## Crystals that contain oxygen and their Young's modulus, Poisson's ratio, net spin moment per atom and density

Here we look at 9 crystals that contain oxygen. For each one, PBE calculations in the unnamed code gave the Young's modulus, Poisson's ratio, net spin moment per atom and density shown in the table.

| crystal | structure | Young's modulus (GPa) | Poisson's ratio | net moment per atom (μB) | density (g/cm³) |
|---|---|---|---|---|---|
| NiSbO3 | R3 | 145.57 | 0.3320 | 0.00 | 6.3 |
| YVO3 | cubic perovskite | 133.46 | 0.3366 | 0.23 | 5.6 |
| VO2 | I4/mmm | 30.37 | 0.4365 | 0.33 | 1.9 |
| VO2 | P2_1/c | 254.05 | 0.2989 | 0.33 | 4.9 |
| AlNi2O4 | spinel | 127.49 | 0.3926 | 0.43 | 5.1 |
| V2MnCdO7 | C2 | 55.79 | 0.3853 | 0.45 | 4.2 |
| MnHgO3 | cubic perovskite | 154.77 | 0.3540 | 0.59 | 9.2 |
| Ba2MnO3 | C2/c | 79.99 | 0.3076 | 0.83 | 5.7 |
| SrEu3O4 | Pm-3m | 151.34 | 0.2271 | 2.62 | 7.6 |

The Young's modulus ranges from 30.37 GPa for VO2 (I4/mmm) up to 254.05 GPa for VO2 (P2_1/c). Compare the Poisson's ratio and Young's modulus columns: a higher Poisson's ratio tends to go with a lower Young's modulus. Ba2MnO3 and MnHgO3 break the rule: MnHgO3 has a higher Poisson's ratio (0.3540 against 0.3076) and still a higher Young's modulus (154.77 GPa against 79.99 GPa).

PBE usually gives volumes slightly larger than measured ones, so its densities come out slightly too low.